The table lists 7 crystals that contain gallium. For each crystal it gives the band gap and maximum zone-centre phonon frequency without LO shift. All values were calculated with PBE in VASP 6.6.1.

| crystal | structure | band gap (eV) | max. phonon at Γ, no LO shift (cm⁻¹) |
|---|---|---|---|
| AlGa4P5 | Imm2 | 1.627 | 428 |
| NbGaC2 | R3m | 0.398 | 740 |
| Ga2Co | P4/mmm | 0.000 | 243 |
| Ga3In2P5 | Imm2 | 0.889 | 354 |
| Ga2Cu | P4/mmm | 0.000 | 219 |
| GaAs | wurtzite | 0.169 | 254 |
| Mg2Al3GaO8 | C2/m | 3.797 | 723 |

The maximum zone-centre phonon frequency without LO shift ranges from 219 cm⁻¹ to 740 cm⁻¹. The low end is Ga2Cu. The high end is NbGaC2. The maximum zone-centre phonon frequency without LO shift mostly grows with the band gap. A few crystals may break this pattern. AlGa4P5 and NbGaC2 go against this tendency. AlGa4P5 has the larger band gap, 1.627 eV against 0.398 eV. Yet its maximum zone-centre phonon frequency without LO shift is lower, 428 cm⁻¹ against 740 cm⁻¹.